We calculated the defect formation energy and maximum shift of a host atom of 13 point defects in crystals that contain boron with MACE-MPA-0 in MACE 0.3.16, and the table collects the results.

| crystal | crystal structure | defect | defect formation energy (eV) | max. shift of a host atom (Å) |
|---|---|---|---|---|
| NdB6 | Pm-3m | Nd vacancy, cell of 27 atoms | 0.6 | 0.00 |
| MgScB4 | Pmmm | Sc-on-Mg antisite, cell of 24 atoms | −2.1 | 0.02 |
| YB2 | P6/mmm | Y vacancy, cell of 23 atoms | 3.7 | 0.03 |
| Re3WB8 | Imm2 | Re vacancy (site 2 of 2), cell of 23 atoms | 5.1 | 0.04 |
| Ta2BP | R-3m | Ta vacancy, cell of 27 atoms | 3.8 | 0.09 |
| BP | Imm2 | B vacancy, −1.2% biaxial strain in the (110) plane, cell of 31 atoms | 2.3 | 0.13 |
| Ni20Sn3B6 | Fm-3m | Ni vacancy (14-fold site), cell of 28 atoms | 1.0 | 0.14 |
| AlBPN | P3m1 | N vacancy, −1% biaxial strain in the (0001) plane, cell of 35 atoms | 3.5 | 0.18 |
| TaB2 | P6/mmm | O interstitial, cell of 25 atoms | 2.6 | 0.22 |
| AlBAs2 | P-4m2 | Al-on-B antisite, cell of 32 atoms | −1.3 | 0.28 |
| GaBSbAs | R3m | As vacancy, cell of 27 atoms | 1.7 | 0.55 |
| Al2GaBAs4 | Pm | As vacancy (site 2 of 4), cell of 31 atoms | 2.7 | 0.65 |
| AlB2N3 | Cm | N vacancy (next to 2 B), cell of 29 atoms | 4.9 | 0.80 |

The N vacancy in AlB2N3 has the largest maximum shift of a host atom in the table, 0.80 Å, and the Nd vacancy in NdB6 the smallest, 0.00 Å. In this table, the defect formation energy and the maximum shift of a host atom show no clear relation. Averaged over the 4 crystals that contain aluminium, the maximum shift of a host atom is 0.48 Å. For the remaining crystals the mean is 0.14 Å.